### Calculated density of states near the Fermi level, volume per atom and Fermi velocity of crystals that contain indium

Using SIESTA 5.4.2 and WC, we obtained the density of states near the Fermi level, volume per atom and Fermi velocity of 14 crystals that contain indium, listed in the table that follows.

| crystal | structure | DOS within 0.2 eV of the Fermi level (states/eV per atom) | volume per atom (Å³) | mean Fermi velocity (×10⁵ m/s) |
|---|---|---|---|---|
| GaIn2 | CdI2 type | 0.385 | 23.9 | 13.2 |
| InCu2Ag | F-43m | 0.263 | 15.3 | 13.0 |
| InCd2Pd | F-43m | 0.237 | 18.6 | 12.4 |
| Mg2InPd | F-43m | 0.243 | 18.3 | 11.4 |
| Li2InAg | F-43m | 0.318 | 17.2 | 10.5 |
| InSn | NiAs type | 0.503 | 28.7 | 10.4 |
| AlIn3 | P4/mmm | 0.474 | 23.8 | 10.3 |
| InAuSn2 | P-3m1 | 0.361 | 26.0 | 9.4 |
| Li2InPd | F-43m | 0.369 | 16.1 | 8.9 |
| ZrInCu2 | Heusler | 0.329 | 16.0 | 6.9 |
| LiIn | Fd-3m | 0.201 | 19.9 | 6.5 |
| InCuTe2 | R-3m | 0.613 | 24.4 | 6.3 |
| InAuO | P4/mmm | 0.340 | 17.3 | 6.3 |
| AgInTe2 | R3m | 0.184 | 34.0 | 3.2 |

Of all the entries, InCuTe2 reaches the highest density of states near the Fermi level (0.613 states/eV per atom), while AgInTe2 has the lowest density of states near the Fermi level (0.184 states/eV per atom). Knowing the density of states near the Fermi level of a crystal in this set says little about its volume per atom. Splitting the table, we find a mean density of states near the Fermi level of 0.255 states/eV per atom for the 3 crystals that contain silver and of 0.369 states/eV per atom for all others.